# Crystals that contain oxygen compared by formation energy and minimum optical phonon frequency

For 7 crystals that contain oxygen, the formation energy and minimum optical phonon frequency below were calculated with SevenNet-0 in SevenNet. The mean atomic mass is not a calculated result but follows from the formula.

| crystal | structure | mean atomic mass (u) | formation energy (eV/atom) | min. optical phonon at Γ (cm⁻¹) |
|---|---|---|---|---|
| Ba2ZrHfO6 | Fm-3m | 64.04 | -3.35 | 62 |
| Sr3Zr2HfO9 | P4/mmm | 51.19 | -3.28 | -68 |
| Zr2TiNbO8 | I-4 | 37.60 | -3.02 | 19 |
| BaSrZrNbO6 | Pmmm | 50.51 | -3.00 | -31 |
| ZrSnPb2O6 | Fm-3m | 72.03 | -1.94 | -162 |
| SrSn2PbO6 | I-42m | 62.82 | -1.84 | -104 |
| LiBiO3 | R-3c | 52.78 | -1.22 | -166 |

As a rule, a higher minimum optical phonon frequency goes with a lower formation energy in this table. Zr2TiNbO8 runs against this: its minimum optical phonon frequency is higher than that of Sr3Zr2HfO9 (19 cm⁻¹ against -68 cm⁻¹), but its formation energy is higher (-3.02 eV/atom against -3.28 eV/atom). LiBiO3 has the highest formation energy in the table (-1.22 eV/atom), and Ba2ZrHfO6 has the lowest (-3.35 eV/atom). The table reports imaginary phonon frequencies as negative numbers, which mark the structure as unstable in this form.